For 17 crystals of four elements, the band gaps were calculated with PBE using CP2K 2026.2, and the results are given in the table. The calculations were carried out on structures that had already been relaxed with r2SCAN+rVV10. It should be kept in mind that the mean atomic mass follows from the formula and is not a calculated result.

| crystal | band gap (eV) | mean atomic mass (u) |
|---|---|---|
| Al2B4AsN5 (Cm) | 0.000 | 20 |
| Ga2B4AsN5 (Cm) | 0.000 | 27 |
| In2B4AsN5 (Cm) | 0.000 | 35 |
| HfSi2GeO8 (Pmm2) | 3.164 | 36 |
| HfNb2GeO8 (Pmm2) | 0.000 | 47 |
| HfTi2GeS8 (Pmm2) | 0.190 | 50 |
| HfGeSn2O8 (Pmm2) | 0.937 | 51 |
| HfTa2GeO8 (Pmm2) | 0.791 | 62 |
| Sr2TaBiO6 (Pmm2) | 1.670 | 66 |
| TaSn2BiO6 (Pmm2) | 1.557 | 72 |
| GeBiSb3S7 (P3m1) | 0.530 | 73 |
| MgCdPb2O4 (I4mm) | 0.343 | 77 |
| MgCd2Pb3O6 (Imm2) | 0.335 | 81 |
| HfTi2GeSe8 (Pmm2) | 0.000 | 82 |
| SiPbTeC (R3m) | 0.256 | 94 |
| GeBiSb3Se7 (P3m1) | 0.150 | 100 |
| Bi4Sb2Te8S (C2/m) | 0.227 | 142 |

When the crystals are compared by band gap, no consistent pattern in the mean atomic mass emerges. A mean band gap of 1.100 eV is obtained for the 8 crystals that contain oxygen, and one of 0.150 eV for the rest.

Band gaps calculated with PBE are usually smaller than measured ones. Whether all of these crystals can be made is not shown by calculations of this kind, and several exist only on paper.